### Density and volume per atom calculated for crystals of two elements

The table summarizes the density and volume per atom computed for 10 crystals of two elements, using the BLYP method as implemented in SIESTA.

\begin{tabular}{lrr}
\hline
crystal & density (g/cm³) & volume per atom (Å³) \\
\hline
BaZn (CsCl type) & 5.02 & 33.6 \\
Zr2Ni (I4/mcm) & 6.98 & 19.1 \\
ZrIr (CsCl type) & 12.52 & 18.8 \\
Ni3Sn (Pmmn) & 8.90 & 13.8 \\
Ta2O5 (Cm) & 7.73 & 13.6 \\
HfO2 (P2\_1/c) & 9.60 & 12.1 \\
TaC (rock salt) & 13.81 & 11.6 \\
ZnF2 (fluorite) & 5.06 & 11.3 \\
TaN (WC type) & 14.36 & 11.3 \\
VO2 (P4\_2/mnm) & 4.47 & 10.3 \\
\hline
\end{tabular}

A clear connection between density and volume per atom cannot be established from these data. Densities are calculated from the mean atomic mass and the volume per atom as their quotient. When u and Å³ are used, a factor of 1.6605 gives the value in g/cm³. Similar densities are obtained for BaZn and ZnF2 (5.02 g/cm³ against 5.06 g/cm³), whereas their volumes per atom are clearly distinct (33.6 Å³ against 11.3 Å³). The largest volume per atom is found for BaZn (33.6 Å³), the smallest for VO2 (10.3 Å³).

Slightly larger volumes than measured are usually obtained with BLYP, and the densities are therefore slightly too low.